**A survey of crystals that contain silicon: computed birefringence and density**

The following table reports calculated values of the birefringence and density for 9 crystals that contain silicon, obtained at the r2SCAN level in the unnamed code.

\begin{tabular}{lrr}
\hline
crystal & birefringence, extraordinary less ordinary index & density (g/cm³) \\
\hline
SiS2 (I-42d) & 0.02 & 2.28 \\
SiS2 (P3\_221) & 0.12 & 2.35 \\
SiO2 (P3\_221) & 0.01 & 2.64 \\
Li2SiF6 (P321) & -0.01 & 2.99 \\
SiC (zinc blende) & 0.00 & 3.22 \\
SiC (P6\_3mc) & 0.05 & 3.22 \\
SiSe2 (P3\_221) & 0.20 & 4.00 \\
SiGeO4 (I4\_1md) & 0.07 & 5.34 \\
SiPbO3 (cubic perovskite) & 0.00 & 9.21 \\
\hline
\end{tabular}

No consistent connection between the birefringence and the density emerges from these data. Of the crystals in the table, SiPbO3 has the highest density, at 9.21 g/cm³, while SiS2 (I-42d) has the lowest, at 2.28 g/cm³. No monotonic trend in the density appears along SiO2 2.64 g/cm³, SiS2 (P3_221) 2.35 g/cm³, SiSe2 4.00 g/cm³, a series in which only one element moves down its group. Averaged over the 3 crystals that contain oxygen, the density is 5.73 g/cm³, while the other crystals average 3.01 g/cm³.